The table below lists the density of states near the Fermi level and volume per atom of 8 crystals of space group P6/mmm, calculated with LDA in SIESTA.

\begin{tabular}{lrr}
\hline
crystal & DOS within 0.2 eV of the Fermi level (states/eV per atom) & volume per atom (Å³) \\
\hline
ScB2 & 0.30 & 9.6 \\
YFe5 & 0.97 & 13.0 \\
Ni3CuSn2 & 0.48 & 15.1 \\
Ni3AuSn2 & 0.56 & 15.7 \\
YRh5 & 1.22 & 16.1 \\
YPt5 & 0.66 & 17.4 \\
CaPt5 & 0.57 & 17.5 \\
CuSn & 0.38 & 18.2 \\
\hline
\end{tabular}

Knowing the volume per atom of a crystal in this table says little about its density of states near the Fermi level. At one end of the volume per atom range stands CuSn with 18.2 Å³. At the other end stands ScB2 with 9.6 Å³. With LDA, volumes tend to be slightly too small, and densities correspondingly slightly too high.